### Calculated minimum direct gap and effective hole mass of crystals of space group Cm that contain oxygen

The table below lists the calculated minimum direct gap and effective hole mass of 10 crystals of space group Cm that contain oxygen, obtained with PBEsol in SIESTA. The crystal structures used here had previously been relaxed with PBE. Only the mean atomic mass was obtained without calculation, simply from the formula.

```
crystal    minimum direct gap (eV)  mean atomic mass (u)  hole mass (mₑ)
Y4S5O                          2.1                    53           0.508
SiGeN2O                        3.4                    29           2.748
ScAl3O6                        4.2                    22           2.323
Sc3InO6                        3.4                    35           2.598
Lu4S5O                         2.2                    88           0.459
Ta2O5                          3.0                    63           2.165
ZnSnBi2O6                      2.7                    70           1.152
ZnCdSn2O4                      1.1                    60           0.931
AlGa3O6                        2.3                    33           3.382
Al3GaO6                        3.6                    25           4.164
```

At the top of the range stands Al3GaO6, with an effective hole mass of 4.164 mₑ. At the bottom stands Lu4S5O, with 0.459 mₑ. If the rows are compared pairwise, the one with the larger effective hole mass usually has the lower mean atomic mass. Compare AlGa3O6 with ScAl3O6. With 3.382 mₑ against 2.323 mₑ, AlGa3O6 has the larger effective hole mass, and still its mean atomic mass is higher: 33 u against 22 u.